Table of substitution energy and density of states near the Fermi level for point defects in crystals that contain barium

Below are calculated values of the substitution energy and density of states near the Fermi level for 15 point defects in crystals that contain barium. The method is PBEsol, and the program is GPAW.

```
crystal     crystal structure                                                               defect  substitution energy (eV)  DOS within 0.4 eV of the Fermi level (states/eV per atom)
BaGa2H2                 P-3m1                                           Si-doped, cell of 30 atoms                       0.3                                                        0.1
BaCu6As2               P4/mmm                                           Ge-doped, cell of 36 atoms                       0.6                                                        0.3
BaIr2P2                I4/mmm                                           Rb-doped, cell of 25 atoms                       1.3                                                        0.4
Ba3SrSi8                 C2/m                                           In-doped, cell of 36 atoms                       0.3                                                        0.4
BaSrPt2As2              P-3m1                                           Lu-doped, cell of 24 atoms                       0.4                                                        0.5
BaAl4                  I4/mmm  Si-doped, −1.5% biaxial strain in the (001) plane, cell of 25 atoms                      -0.1                                                        0.3
BaSrSi4                  P2/m                                           Al-doped, cell of 24 atoms                       0.1                                                        0.3
BaCu2As2               I4/mmm                                           Co-doped, cell of 25 atoms                      -0.2                                                        0.5
BaPd2As2               I4/mmm                                            Y-doped, cell of 25 atoms                      -0.2                                                        0.4
BaHfAl6Ni4             P6/mmm                                           Pt-doped, cell of 36 atoms                      -1.0                                                        0.6
BaPd5                  P6/mmm                                           Cs-doped, cell of 36 atoms                       3.0                                                        0.9
BaGa6Ir                P4/mmm                                           La-doped, cell of 32 atoms                      -0.7                                                        0.4
Ba5Sn3                 I4/mcm                                           In-doped, cell of 32 atoms                       1.0                                                        0.7
BaGa2                  P4/nmm                                           Zn-doped, cell of 24 atoms                       0.5                                                        0.3
BaMn2As2               I4/mmm                                            Y-doped, cell of 25 atoms                       1.2                                                        0.7
```

Knowing the substitution energy of a crystal here says little about its density of states near the Fermi level. At the top of the range in substitution energy stands Cs-doped BaPd5, with 3.0 eV. At the bottom stands Pt-doped BaHfAl6Ni4, with -1.0 eV.